### Lattice parameter c, elastic constant C44 and band gap for a set of crystals of space group R-3c

The table below lists the lattice parameter c, elastic constant C44 and band gap of 13 crystals of space group R-3c, calculated with r2SCAN in the unnamed code.

\begin{tabular}{lrrr}
\hline
crystal & c (Å) & C44 (GPa) & band gap (eV) \\
\hline
Ni2CuSn3 & 15.11 & 77.7 & 0.0 \\
Rh2O3 & 13.88 & 168.0 & 1.0 \\
In2S3 & 17.73 & 22.5 & 1.0 \\
Ga2S3 & 16.67 & 21.4 & 1.1 \\
In2O3 & 14.56 & 66.4 & 1.8 \\
AlInO3 & 12.84 & 98.5 & 2.8 \\
CdCO3 & 16.29 & 36.2 & 3.5 \\
Ga2O3 & 13.44 & 87.6 & 3.6 \\
Sc2O3 & 14.22 & 92.9 & 4.8 \\
GaBO3 & 14.20 & 93.5 & 5.0 \\
Y2O3 & 15.07 & 68.3 & 5.1 \\
AlBO3 & 13.75 & 120.2 & 6.9 \\
Al2O3 & 13.00 & 150.0 & 7.1 \\
\hline
\end{tabular}

Crystals with a larger lattice parameter c mostly have a lower elastic constant C44. For Rh2O3 (lattice parameter c 13.88 Å, elastic constant C44 168.0 GPa) and AlInO3 (lattice parameter c 12.84 Å, elastic constant C44 98.5 GPa), the tendency fails: the larger lattice parameter c belongs to Rh2O3, yet its elastic constant C44 is higher.